This entry collects volume per atom and density of 12 crystals that contain nitrogen. We calculated everything with PET-OMAD-S+D3(BJ), using UPET. The column for mean atomic mass is just taken from the formula, no calculation involved.

\begin{tabular}{lrrr}
\hline
crystal & volume per atom (Å³) & mean atomic mass (u) & density (g/cm³) \\
\hline
AlB3P2N2 (Pmm2) & 12.38 & 18.67 & 2.505 \\
ScAl7N8 (Pm) & 10.70 & 21.62 & 3.354 \\
LiZnN (half-Heusler) & 9.18 & 28.78 & 5.205 \\
Y2ScInN4 (P2/m) & 12.74 & 49.20 & 6.411 \\
Cu3N (ReO3 type) & 12.98 & 51.16 & 6.544 \\
MgZn2Si3N6 (Cm) & 10.36 & 26.95 & 4.318 \\
Al4GaInN6 (R3) & 11.17 & 31.38 & 4.664 \\
Sc5In3N8 (P3m1) & 13.44 & 42.58 & 5.262 \\
Ga2InN3 (Cm) & 12.47 & 49.38 & 6.574 \\
Y3Ge6N11 (P4bm) & 12.73 & 42.83 & 5.588 \\
AlBN2 (P3m1) & 8.10 & 16.45 & 3.373 \\
Sc2Al3GaN6 (Cm) & 9.33 & 27.05 & 4.817 \\
\hline
\end{tabular}

In most cases the crystal with the higher mean atomic mass also has the larger volume per atom. Not every pair follows it. For LiZnN the mean atomic mass is 28.78 u and for AlB3P2N2 it is 18.67 u, but the volume per atom of LiZnN (9.18 Å³) is smaller than that of AlB3P2N2 (12.38 Å³). Mean volume per atom: 12.46 Å³ for the 4 crystals that contain indium, 10.72 Å³ for all others.